Worked example: lattice parameter a and lattice parameter b of crystals of space group P2 that contain silicon

We start from a table of 14 crystals of space group P2 that contain silicon. For each one it gives the lattice parameter a and lattice parameter b, as calculated with PBE in Quantum ESPRESSO 7.5.

| crystal | a (Å) | b (Å) |
|---|---|---|
| ZrMoSi4 | 4.82 | 6.6468 |
| ZrHf2SiO8 | 5.49 | 5.5151 |
| NbVWSi6 | 4.67 | 6.4886 |
| TiSiCO6 | 4.79 | 5.5679 |
| Hf2SiSnO8 | 4.73 | 5.5797 |
| SiGe3O8 | 4.31 | 5.3326 |
| TiSiO4 | 5.92 | 5.4073 |
| HfSiGeSnO8 | 4.54 | 5.5271 |
| SiGe2Sn3O12 | 5.22 | 5.8825 |
| SiGeCO6 | 4.86 | 5.3825 |
| HfSi3O8 | 4.40 | 5.1431 |
| SnSiO4 | 5.85 | 5.1403 |
| TaNbVSi6 | 4.71 | 6.5271 |
| SiGe2SnO8 | 4.41 | 5.4391 |

In this table, the lattice parameter b and the lattice parameter a show no clear relation. Look at HfSi3O8 (lattice parameter b 5.1431 Å, lattice parameter a 4.40 Å) and SnSiO4 (lattice parameter b 5.1403 Å, lattice parameter a 5.85 Å): close in the one, clearly apart in the other. Looking down the lattice parameter a column, the largest value belongs to TiSiO4 (5.92 Å) and the smallest to SiGe3O8 (4.31 Å). These results do not settle whether each crystal can be made, and a few of them exist only on paper.